### Maximum atomic spin moment and density of states near the Fermi level in crystals of space group P4/nmm that contain antimony

This table gives calculated values of the maximum atomic spin moment and density of states near the Fermi level for 6 crystals of space group P4/nmm that contain antimony. The calculations were carried out with r2SCAN in VASP. All structures had first been relaxed using PBEsol, and these calculations start from the relaxed geometries.

```
crystal,max. spin moment of an atom (μB),DOS within 0.2 eV of the Fermi level (states/eV per atom)
SmSbTe,5.148,1.24
BaMnSbF,4.047,0.43
MgMnSb2,3.705,0.38
Mn2Sb,3.591,0.72
CeMnSbO,3.514,0.75
CeZnSbO,0.923,0.56
```

In this table, the density of states near the Fermi level and the maximum atomic spin moment show no clear relation to each other.